### Computed band gap and formation energy of crystals that contain oxygen

For 7 crystals that contain oxygen, the band gap and formation energy given here were computed at the PBEsol level using GPAW. The mean atomic mass given in the table is derived from the composition alone.

```
crystal            mean atomic mass (u)  band gap (eV)  formation energy (eV/atom)
TiO (WC type)                     31.93          0.000                      -2.600
MoTe3O12 (P4/mmm)                 41.92          0.000                      -1.076
Zr3GeO8 (P-4m2)                   39.52          1.059                      -2.944
In2Cd3GeO8 (Cm)                   54.82          0.284                      -1.374
Zr3SnO8 (R-3)                     43.36          3.311                      -2.959
CaZr4O8 (R-3m)                    41.00          0.000                      -3.130
SrO2 (I4/mmm)                     39.87          2.826                      -1.965
```

Within this table, knowing the mean atomic mass of a crystal gives little indication of its band gap. Although their mean atomic masses are almost equal, at 39.52 u and 39.87 u, Zr3GeO8 and SrO2 differ markedly in band gap: 1.059 eV against 2.826 eV.